### Calculated band gap and maximum atomic spin moment of crystals that contain fluorine

These are calculated values, not measured ones: band gap and maximum atomic spin moment for 7 crystals that contain fluorine, computed with PBE using CP2K 2026.2. These runs start from structures that had already been relaxed with PBEsol. The mean atomic mass is not a calculated result. It follows directly from the chemical formula.

```
crystal                    band gap (eV)  mean atomic mass (u)  max. spin moment of an atom (μB)
Mn3ZnF8 (P-42m)                     2.15                    32                              4.94
RbMnF3 (cubic perovskite)           3.01                    39                              4.84
FeSO4F (C2/c)                       0.59                    24                              4.24
Rb3MnF6 (I4/mmm)                    1.17                    43                              3.85
Mn2NClF2 (Pmmm)                     0.00                    33                              3.50
CoF2 (P4_2/mnm)                     0.71                    32                              2.75
TiInF4 (P-43m)                      0.00                    40                              0.98
```

Split the table into the 4 crystals that contain manganese and the others: the mean band gap is 1.58 eV for the first group and 0.43 eV for the second. There is a tendency for the maximum atomic spin moment to be larger where the band gap is larger. RbMnF3 has a larger band gap than Mn3ZnF8 (3.01 eV vs. 2.15 eV), yet the maximum atomic spin moment of RbMnF3 is smaller: 4.84 μB vs. 4.94 μB.

Band gaps from PBE usually fall short of the measured ones.